**Band gaps across crystals that contain aluminium**

This table holds band gaps for 7 crystals that contain aluminium. The values come from PBEsol calculations in GPAW. Structure relaxation was done separately, with PBE. The mean atomic mass is not a calculated result but follows from the formula.

```
crystal            band gap (eV)  mean atomic mass (u)
ZrAl3 (I4/mmm)              0.00                  43.0
AlGaAsN (P3m1)              0.00                  46.4
Al3Ga3Sb5P (P3m1)           0.00                  77.5
AlGa5As6 (Cm)               0.34                  68.8
Al4GaInB2P8 (Pm)            0.61                  35.1
Y2Sc3AlN6 (P3m1)            1.40                  35.3
LaYAl2O6 (P4/mmm)           3.06                  37.8
```

The 4 crystals that contain gallium have a mean band gap of 0.24 eV, the others one of 1.49 eV. As a rule, a larger band gap goes with a lower mean atomic mass in this table. AlGa5As6 runs against this: its band gap is larger than that of ZrAl3 (0.34 eV against 0.00 eV), but its mean atomic mass is higher (68.8 u against 43.0 u).

The calculations say nothing about whether all of these crystals can be made. Some have been described only on paper.